Entries: 8 crystals that contain magnesium. For each, entropy at 298 K, heat capacity at 300 K, band gap and transverse speed of sound as calculated with PBEsol (VASP).

| crystal | entropy at 298 K (J/(K·mol of atoms)) | isobaric heat capacity at 300 K (J/(K·mol of atoms)) | band gap (eV) | transverse speed of sound (km/s) |
|---|---|---|---|---|
| Mg3TiB8 (P6/mmm) | 11 | 16.0 | 0.000 | 6.94 |
| Y2MgB6 (R-3m) | 15 | 17.8 | 0.000 | 5.55 |
| KMgF3 (cubic perovskite) | 25 | 22.1 | 7.130 | 3.89 |
| K2MgZnF6 (Fm-3m) | 27 | 22.6 | 5.520 | 3.38 |
| MgCdTe2 (P-4m2) | 43 | 23.9 | 1.423 | 1.62 |
| Mg3Sb2 (P-3m1) | 37 | 24.2 | 0.180 | 2.16 |
| Mg2AgAuSb2 (P-4m2) | 39 | 24.7 | 0.000 | 1.80 |
| Y3Mg2Tl (P-3m1) | 41 | 25.0 | 0.000 | 2.26 |

Transverse speed of sound versus band gap: no discernible pattern.